Calculated volume per atom, Debye temperature and Poisson's ratio of crystals that contain mercury

The values in the table below are the volume per atom, Debye temperature and Poisson's ratio of 11 crystals that contain mercury, calculated with PET-OMAD-S using UPET 0.3.1.

```
crystal         structure  volume per atom (Å³)  elastic Debye temperature (K)  Poisson's ratio
ZnHgSiSe2S2           P-4                 22.59                          227.4             0.28
AlGaCu10Hg4          Cmmm                 13.86                          218.4             0.39
ZnHgSnSe3S             P1                 26.00                          189.5             0.26
HgSn2Pb3Te6          C2/m                 31.49                          159.2             0.32
Mg3Cd5Hg2Se8S2         Pm                 26.93                          179.8             0.38
Y2CdHg             P4/mmm                 24.81                          202.8             0.32
Zn2HgTe2Se           P3m1                 28.20                          188.2             0.33
Hg4SeS3             P-43m                 26.17                          151.3             0.38
Zn3Hg2SeS4            R3m                 22.15                          235.6             0.34
BeHg3SeS3             R3m                 23.07                          170.2             0.38
Cd2HgTe3             P3m1                 34.39                          140.0             0.36
```

The Debye temperature ranges from 140.0 K for Cd2HgTe3 up to 235.6 K for Zn3Hg2SeS4. The Debye temperature tends to move opposite to the volume per atom, in the sense that crystals whose volume per atom is larger mostly have a lower Debye temperature. Not every pair fits, though. ZnHgSnSe3S has a volume per atom of 26.00 Å³ and BeHg3SeS3 one of 23.07 Å³, so ZnHgSnSe3S is the one with the larger volume per atom, and still its Debye temperature of 189.5 K is higher than the 170.2 K of BeHg3SeS3. Averaged over the 4 crystals that contain zinc, the Debye temperature is 210.2 K, compared with 174.5 K for the rest.